The density, elastic constant C11, density of states near the Fermi level and Poisson's ratio of 7 crystals with the bcc structure were calculated with LDA in GPAW and are gathered in the table that follows.

```
crystal  density (g/cm³)  C11 (GPa)  DOS within 0.2 eV of the Fermi level (states/eV per atom)  Poisson's ratio
Tl                12.562         48                                                      0.423             0.42
W                 19.877        568                                                      0.470             0.29
Li                 0.601         16                                                      0.485             0.37
Mo                10.634        511                                                      0.630             0.30
Cr                 7.952        561                                                      0.685             0.31
Ta                17.473        305                                                      1.284             0.35
V                  6.713        308                                                      1.676             0.43
```

The highest elastic constant C11 in the set belongs to W (568 GPa), and the lowest belongs to Li (16 GPa). Sorting the table by elastic constant C11 shows the Poisson's ratio changing in the opposite direction in most cases, if not in all.

Among the crystals that break the pattern are V and Li, where a higher elastic constant C11 for V (308 GPa against 16 GPa) goes with a higher Poisson's ratio (0.43 against 0.37). The crystals Ta and V have nearly the same elastic constant C11, 305 GPa and 308 GPa, but their Poisson's ratio differs clearly, at 0.35 and 0.43.